## Lattice parameter a, band gap and formation energy of crystals of space group F-43m that contain oxygen

6 crystals of space group F-43m that contain oxygen listed. Their lattice parameter a, band gap and formation energy were calculated with HSE06, run in the unnamed code.

<table>
<tr><th>crystal</th><th>a (Å)</th><th>band gap (eV)</th><th>formation energy (eV/atom)</th></tr>
<tr><td>BaCaInRuO6</td><td>8.082</td><td>2.387</td><td>−1.924</td></tr>
<tr><td>BaSrZrPdO6</td><td>8.084</td><td>3.043</td><td>−2.423</td></tr>
<tr><td>BaCaAlRuO6</td><td>7.722</td><td>1.828</td><td>−2.328</td></tr>
<tr><td>Cu8SeO3</td><td>9.085</td><td>2.069</td><td>−0.313</td></tr>
<tr><td>Cu8Se3O</td><td>10.060</td><td>2.446</td><td>−0.154</td></tr>
<tr><td>BaCaGaRuO6</td><td>7.825</td><td>2.074</td><td>−2.020</td></tr>
</table>

- Lattice parameter a runs from 7.722 Å for BaCaAlRuO6 up to 10.060 Å for Cu8Se3O.
- Crystals with a larger lattice parameter a mostly have a higher formation energy too. Not without exceptions.
- Compare BaSrZrPdO6 and BaCaGaRuO6. BaSrZrPdO6 has the larger lattice parameter a, 8.084 Å against 7.825 Å. But its formation energy is lower, −2.423 eV/atom against −2.020 eV/atom.
- Down the group, lattice parameter a goes up every step: BaCaAlRuO6 7.722 Å, BaCaGaRuO6 7.825 Å, BaCaInRuO6 8.082 Å.